# Films with (11-20) faces compared by minimum direct gap, ionisation energy and electron affinity

The table below lists the minimum direct gap, ionisation energy and electron affinity of 12 films with (11-20) faces, all calculated with PBE+rVV10L in VASP. Before these calculations, each structure was relaxed with another method, PBEsol.

| crystal | crystal structure | film | minimum direct gap (eV) | ionisation energy (eV) | electron affinity (eV) |
|---|---|---|---|---|---|
| InN(11-20) | wurtzite | 7.1 Å | 0.652 | 5.393 | 4.9 |
| MgSnN2(11-20) | R3m | 6.8 Å | 0.424 | 5.100 | 4.7 |
| SiC3(11-20) | R3m | 5.6 Å | 0.488 | 5.115 | 4.7 |
| BeGeAs2(11-20) | R3m | 3.8 Å | 1.318 | 5.311 | 4.4 |
| InAlN2(11-20) | P3m1 | 9.9 Å | 1.022 | 5.341 | 4.3 |
| Sn3Te2Se(11-20) | P-3m1 | 8.7 Å | 0.565 | 4.469 | 4.0 |
| PtTeS(11-20) | P3m1 | 3.8 Å | 0.959 | 4.556 | 3.9 |
| MgTiBi2O6(11-20) | R-3 | 11.3 Å | 2.212 | 5.687 | 3.7 |
| SrMg4PbC2O2(11-20) | – | 8 Å, Pb at the surface | 0.528 | 3.930 | 3.4 |
| Ge(11-20) | P6_3/mmc | 8.0 Å, H-capped | 1.629 | 4.655 | 3.3 |
| Pb2SeS(11-20) | P3m1 | 10.1 Å | 1.420 | 4.397 | 3.0 |
| ZrSiC2(11-20) | R3m | 9.9 Å | 0.897 | 3.692 | 2.9 |

Crystals with a larger electron affinity tend to have a higher ionisation energy as well. One exception is MgSnN2(11-20). Its electron affinity of 4.7 eV is larger than the 3.7 eV of MgTiBi2O6(11-20), but its ionisation energy, at 5.100 eV, is lower than that of MgTiBi2O6(11-20), at 5.687 eV. Of all the crystals in the table, MgTiBi2O6(11-20) has the highest ionisation energy, at 5.687 eV, and ZrSiC2(11-20) has the lowest, at 3.692 eV.